**Calculated mean nearest-neighbour distance, work function, surface energy and net spin moment per atom of films with (001) faces**

Below are 9 films with (001) faces with their mean nearest-neighbour distance, work function, surface energy and net spin moment per atom. The values come from r2SCAN calculations in the unnamed code.

```
crystal,crystal structure,film,mean nearest-neighbour distance (Å),work function (eV),surface energy (J/m²),net moment per atom (μB)
Ti2CrN3(001),Immm,8.8 Å,2.0352,3.191,2.8,0.4
Co3Ni2Pt(001),I4_1/amd,10.5 Å,2.4860,4.612,2.6,1.3
Al3Fe4(001),I4/mmm,9.8 Å,2.5063,3.801,1.2,1.3
Ni(001),fcc,15.8 Å,2.4365,4.954,2.6,0.7
FeCo4Ni4(001),I4/mmm,6.9 Å,2.4285,4.638,2.6,1.5
FeNi(001),Pmma,17.2 Å,2.4524,4.604,2.1,1.8
Sr2VO4(001),I4/mmm,6.3 Å,2.1328,1.950,0.7,0.1
Sr2CrO4(001),I4/mmm,6.3 Å,2.1136,2.936,0.7,0.3
Sr2FeO3(001),Immm,12.4 Å,2.1710,1.360,0.7,0.7
```

On the whole, the net spin moment per atom is larger where the mean nearest-neighbour distance is larger. Compare Al3Fe4(001) with FeNi(001): the mean nearest-neighbour distance is 2.5063 Å and 2.4524 Å respectively, so Al3Fe4(001) has the larger mean nearest-neighbour distance, yet its net spin moment per atom is smaller (1.3 μB against 1.8 μB). The tendency also fails for Sr2VO4(001) and Ti2CrN3(001). Although Sr2VO4(001) has the larger mean nearest-neighbour distance of the two (2.1328 Å, against 2.0352 Å for Ti2CrN3(001)), its net spin moment per atom is smaller: 0.1 μB as opposed to 0.4 μB. Averaged over the 3 crystals that contain oxygen, the net spin moment per atom is 0.4 μB, against 1.2 μB for the rest.